Computed minimum direct gaps for crystals that contain lanthanum

For 13 crystals that contain lanthanum, the minimum direct gaps were calculated with HSE06@PBE in GPAW 26.7.0 and are given in the table. All crystal structures had previously been relaxed using PBE. Unlike the other columns, the mean atomic mass is not calculated but taken from the formula.

```
crystal     structure  minimum direct gap (eV)  mean atomic mass (u)
LaClO          P4/nmm                     6.40                  63.5
La5AlO9            R3                     5.97                  57.7
KLaZr2O6         Imm2                     5.74                  45.6
LaYAl2O6        P-3m1                     5.29                  37.8
La3NbO7          Cmmm                     4.95                  56.5
LaAgO2           R-3m                     4.43                  69.7
SrLaTlWO6       F-43m                     4.13                  71.1
LaAl2BiO6       I-42m                     4.07                  49.8
LaNbO4          P-4m2                     4.00                  49.3
RbLaS2           R-3m                     3.85                  72.1
NaLaMgMoO6      F-43m                     3.80                  37.8
KLaSn2O6        Fm-3m                     2.81                  51.1
Ba2LaNbS6        C2/m                     1.86                  69.9
```

Of all entries, LaClO has the largest minimum direct gap (6.40 eV) and Ba2LaNbS6 the smallest minimum direct gap (1.86 eV). Within this table, the minimum direct gap cannot be read from the mean atomic mass. LaAgO2 and Ba2LaNbS6 have nearly the same mean atomic mass (69.7 u and 69.9 u) but clearly different minimum direct gaps (4.43 eV and 1.86 eV).